# Computed electron affinity, band gap and ionisation energy across films with (11-20) faces

For 12 films with (11-20) faces I computed the electron affinity, band gap and ionisation energy with HSE06@PBE in GPAW, and the results are collected in the table below. Before these calculations, all structures had been relaxed with r2SCAN.

| crystal | crystal structure | film | electron affinity (eV) | band gap (eV) | ionisation energy (eV) |
|---|---|---|---|---|---|
| AlInO3(11-20) | R3c | 10.3 Å | 4.41 | 3.38 | 7.792 |
| CdHgS2(11-20) | R3m | 6.2 Å | 4.19 | 2.14 | 6.339 |
| InAlSb2(11-20) | R3m | 9.0 Å | 3.66 | 1.35 | 5.007 |
| AgHF2(11-20) | R-3m | 9.2 Å | 3.63 | 3.84 | 7.477 |
| ZnPbS2(11-20) | R3m | 5.8 Å | 3.40 | 2.50 | 5.907 |
| Na2PtC2(11-20) | P-3m1 | 9.1 Å | 3.24 | 0.85 | 4.093 |
| MgZnO2(11-20) | P-6m2 | 7.0 Å | 3.17 | 3.00 | 6.175 |
| LiNbO3(11-20) | R3c | 10.3 Å | 3.05 | 5.12 | 8.164 |
| NaYS2(11-20) | R-3m | 3.9 Å | 2.15 | 4.15 | 6.305 |
| CsLuS2(11-20) | R-3m | 4.0 Å | 1.77 | 3.92 | 5.692 |
| BaS(11-20) | NiAs type | 8.7 Å | 1.62 | 3.18 | 4.798 |
| KClO3(11-20) | R3m | 11.4 Å | 0.78 | 6.75 | 7.524 |

As a rough rule in this table, the band gap is larger for crystals whose ionisation energy is higher, although not every pair follows it. One pair that goes against the trend is CdHgS2(11-20) and CsLuS2(11-20). The ionisation energy is 6.339 eV for CdHgS2(11-20) and 5.692 eV for CsLuS2(11-20), while the band gap is 2.14 eV and 3.92 eV, so the band gap of CdHgS2(11-20) is smaller despite its higher ionisation energy. A further case that does not fit is AlInO3(11-20) compared with NaYS2(11-20): even with the higher ionisation energy of the two, 7.792 eV against 6.305 eV, AlInO3(11-20) shows a smaller band gap of 3.38 eV, while NaYS2(11-20) sits at 4.15 eV. For the 4 crystals that contain oxygen, the mean band gap is 4.56 eV. The rest of the table averages 2.74 eV. Despite a very similar ionisation energy, 7.477 eV and 7.524 eV, the band gap of AgHF2(11-20) (3.84 eV) is clearly different from that of KClO3(11-20) (6.75 eV).